This table gives calculated values of the densities of states near the Fermi level for 14 crystals of space group Imm2 that contain nitrogen. The calculations used r2SCAN and were carried out in the unnamed code. Prior to these calculations, the structures were relaxed with PBE. The mean atomic mass requires no calculation of the crystal, since it is fixed by the chemical formula.

```json
[
  {"crystal": "Hf2TiCN2", "mean atomic mass (u)": 74.15, "DOS within 0.2 eV of the Fermi level (states/eV per atom)": 0.31},
  {"crystal": "Ti3MoN2", "mean atomic mass (u)": 44.59, "DOS within 0.2 eV of the Fermi level (states/eV per atom)": 0.65},
  {"crystal": "In5AsN4", "mean atomic mass (u)": 70.50, "DOS within 0.2 eV of the Fermi level (states/eV per atom)": 0.09},
  {"crystal": "Nb2CN", "mean atomic mass (u)": 52.96, "DOS within 0.2 eV of the Fermi level (states/eV per atom)": 0.50},
  {"crystal": "Ti4MoCN4", "mean atomic mass (u)": 35.55, "DOS within 0.2 eV of the Fermi level (states/eV per atom)": 0.44},
  {"crystal": "TaWN2", "mean atomic mass (u)": 98.20, "DOS within 0.2 eV of the Fermi level (states/eV per atom)": 0.35},
  {"crystal": "ZrTi2Nb2N5", "mean atomic mass (u)": 44.28, "DOS within 0.2 eV of the Fermi level (states/eV per atom)": 0.44},
  {"crystal": "ZrHf2Nb2N5", "mean atomic mass (u)": 70.41, "DOS within 0.2 eV of the Fermi level (states/eV per atom)": 0.38},
  {"crystal": "ZrHfTiN3", "mean atomic mass (u)": 59.93, "DOS within 0.2 eV of the Fermi level (states/eV per atom)": 0.39},
  {"crystal": "AlIn2As2N", "mean atomic mass (u)": 70.08, "DOS within 0.2 eV of the Fermi level (states/eV per atom)": 0.05},
  {"crystal": "ZrNb2Cr2N5", "mean atomic mass (u)": 45.11, "DOS within 0.2 eV of the Fermi level (states/eV per atom)": 0.34},
  {"crystal": "ZrNb2Mo2N5", "mean atomic mass (u)": 53.90, "DOS within 0.2 eV of the Fermi level (states/eV per atom)": 0.40},
  {"crystal": "ZrNb2Ru2N5", "mean atomic mass (u)": 54.92, "DOS within 0.2 eV of the Fermi level (states/eV per atom)": 0.47},
  {"crystal": "GaIn2As2N", "mean atomic mass (u)": 77.20, "DOS within 0.2 eV of the Fermi level (states/eV per atom)": 0.08}
]
```

The values of the density of states near the Fermi level span the interval between 0.05 states/eV per atom, found for AlIn2As2N, and 0.65 states/eV per atom, found for Ti3MoN2. As a rule, though with some deviations, the crystals whose density of states near the Fermi level is higher are those whose mean atomic mass is lower. A counterexample is provided by TaWN2 and AlIn2As2N. With a density of states near the Fermi level of 0.35 states/eV per atom, TaWN2 exceeds the 0.05 states/eV per atom of AlIn2As2N in this respect, yet its mean atomic mass is higher: 98.20 u, as opposed to 70.08 u for AlIn2As2N. Among the crystals in the table, 3 contain indium. Their mean density of states near the Fermi level is 0.07 states/eV per atom, compared with 0.42 states/eV per atom for the remainder.